We calculated the density and lattice parameter a for 7 crystals of space group P3m1 that contain antimony and collected the results in the table below. The method was revTPSS, and the program was VASP. We did not calculate the mean atomic mass. It came straight from the formula of each crystal.

```
crystal,mean atomic mass (u),density (g/cm³),a (Å)
GaIn2Sb3,110.8,5.6,4.53
InAlSb2,96.3,5.0,4.48
AlGaInSb3,96.1,5.1,4.44
In2SbP,95.6,5.2,4.39
Ga2SbP,73.0,5.0,4.08
Al3Sb2As,66.6,4.1,4.25
B2SbN,39.3,5.5,3.18
```

Of all the crystals, GaIn2Sb3 had the largest lattice parameter a (4.53 Å), while B2SbN had the smallest (3.18 Å). As a rule, a larger lattice parameter a went along with a higher mean atomic mass in this table. The rule was a tendency, and it had exceptions.

The trend did not hold for every pair. Al3Sb2As had the larger lattice parameter a (4.25 Å against 4.08 Å), yet its mean atomic mass (66.6 u) was lower than that of Ga2SbP (73.0 u). Among the crystals, 4 contain indium. Their mean lattice parameter a was 4.46 Å, while the others had a mean lattice parameter a of 3.84 Å.